**Calculated minimum direct gap, mean nearest-neighbour distance and ionisation energy for films that contain magnesium**

We report the minimum direct gap, mean nearest-neighbour distance and ionisation energy of 12 films that contain magnesium. All values were computed with PBE in VASP.

```
crystal             crystal structure                     film  minimum direct gap (eV)  mean nearest-neighbour distance (Å)  ionisation energy (eV)
Mg3Br4F2(100)                  I4/mmm                   11.8 Å                    3.413                                2.273                   7.250
MgTa2O6(100)                 P4_2/mnm                    9.5 Å                    3.245                                1.932                   8.049
MgS(001)                            –  10 Å, Mg at the surface                    3.212                                2.564                   5.596
Mg2ZnTe2S(11-20)                 P3m1                    4.3 Å                    2.549                                2.514                   5.804
MgCd2SeS2(11-20)                 P3m1                    4.2 Å                    2.414                                2.459                   6.165
Mg2CdHgTe4(010)                    Cm                    4.7 Å                    2.069                                2.763                   5.590
MgCd3Te2Se2(11-20)               P3m1                    6.8 Å                    1.804                                2.671                   5.596
MgZn3O4(010)                       Cm                    6.6 Å                    1.792                                1.927                   5.924
MgPb2Te2Se(110)                  I4mm                    6.3 Å                    1.486                                2.854                   4.593
Mg2ZnCdO4(11-20)                  R3m                    6.2 Å                    1.164                                2.004                   5.219
Mg2Sn2SbAs3(11-20)                  –   9 Å, Sb at the surface                    0.430                                2.617                   4.927
MgSnN2(11-20)                    P3m1                    8.6 Å                    0.204                                2.034                   5.039
```

Among these crystals, the minimum direct gap is largest for Mg3Br4F2(100) (3.413 eV). It is smallest for MgSnN2(11-20) (0.204 eV). Crystals with a larger minimum direct gap tend to have a higher ionisation energy. The trend is not strict. An exception appears for MgS(001) and MgZn3O4(010). Their minimum direct gaps are 3.212 eV and 1.792 eV, so the minimum direct gap of MgS(001) is larger. Their ionisation energies are 5.596 eV and 5.924 eV, so the ionisation energy of MgS(001) is lower. The trend likewise fails for MgPb2Te2Se(110) and MgSnN2(11-20). With 1.486 eV against 0.204 eV, MgPb2Te2Se(110) has the larger minimum direct gap. The ionisation energy of MgPb2Te2Se(110) (4.593 eV) is still lower than that of MgSnN2(11-20) (5.039 eV). Averaged over the 3 crystals that contain sulfur, the minimum direct gap is 2.725 eV. The other crystals give a mean of 1.734 eV. MgTa2O6(100) and MgS(001) nearly match in minimum direct gap (3.245 eV against 3.212 eV). In ionisation energy they differ clearly (8.049 eV against 5.596 eV).